**Point defects in crystals that contain antimony: distance to the site's neighbours, change in volume per atom and density of states near the Fermi level**

For 10 point defects in crystals that contain antimony, distance to the site's neighbours, change in volume per atom and density of states near the Fermi level were computed at the PBEsol level with CP2K, as listed below.

| crystal | crystal structure | defect | mean distance to neighbours (Å) | change in volume (%) | DOS within 0.4 eV of the Fermi level (states/eV per atom) |
|---|---|---|---|---|---|
| AlBSb2 | R3m | Ga-doped, cell of 28 atoms | 2.59 | −0.3 | 0.09 |
| AlGaSbP | R3m | Ge-doped, cell of 28 atoms | 2.61 | 0.0 | 0.15 |
| GaBSb2 | R3m | 25% Ge | 2.66 | 0.7 | 0.20 |
| CdSnSb2 | R3m | Ga-doped, cell of 28 atoms | 2.68 | −1.0 | 0.21 |
| In4SbAs2N | Pmm2 | 25% C | 2.20 | −7.0 | 0.22 |
| ZrHfSbAs | P6_3mc | Ta-doped, cell of 32 atoms | 2.77 | −0.8 | 0.29 |
| CaSb2 | Cmcm | Ge-doped, cell of 24 atoms | 3.07 | −1.0 | 0.32 |
| InPd2Sb | P4/mmm | 25% Al | 2.62 | −3.3 | 0.36 |
| LaPd2Sb2 | P4/nmm | 25% Pb | 2.74 | 1.7 | 0.42 |
| AlNi2AuSb2 | R3m | Pb-doped, cell of 24 atoms | 2.63 | 1.0 | 0.44 |

The distance to the site's neighbours and the change in volume per atom do not follow each other in any clear way here. The distance to the site's neighbours barely differs between InPd2Sb with 25% Al (2.62 Å) and Pb-doped AlNi2AuSb2 (2.63 Å). The change in volume per atom does: −3.3 % against 1.0 %. Of all entries, LaPd2Sb2 with 25% Pb reaches the largest change in volume per atom (1.7 %), while In4SbAs2N with 25% C has the smallest (−7.0 %).